Fermi velocity, degree of spin polarisation near the Fermi level and maximum atomic spin moment across crystals of space group P3m1

Table entries give the Fermi velocity, degree of spin polarisation near the Fermi level and maximum atomic spin moment for 11 crystals of space group P3m1. These values come from PBE calculations carried out in Quantum ESPRESSO. Structural relaxation preceded these calculations and was done with PBEsol.

```
crystal  mean Fermi velocity (×10⁵ m/s)  degree of spin polarisation (%)  max. spin moment of an atom (μB)
Mn2PCl                             1.58                               61                               3.4
Co2TeO                             1.97                               28                               2.0
Cu2NCl                             2.18                               24                               0.2
InCoAu2                            2.85                               66                               1.6
CoRh                               2.98                               10                               1.8
CoNiPd                             3.10                               72                               1.9
Co2RhMo                            3.11                               24                               1.8
CoNiCu                             3.13                               68                               1.7
MnWAsP                             3.48                                2                               1.9
CoCu                               4.72                               41                               1.7
CoAg                               4.91                               47                               1.8
```

The Fermi velocity does not follow the degree of spin polarisation near the Fermi level in any evident way. The degree of spin polarisation near the Fermi level ranges from 2 % for MnWAsP to 72 % for CoNiPd.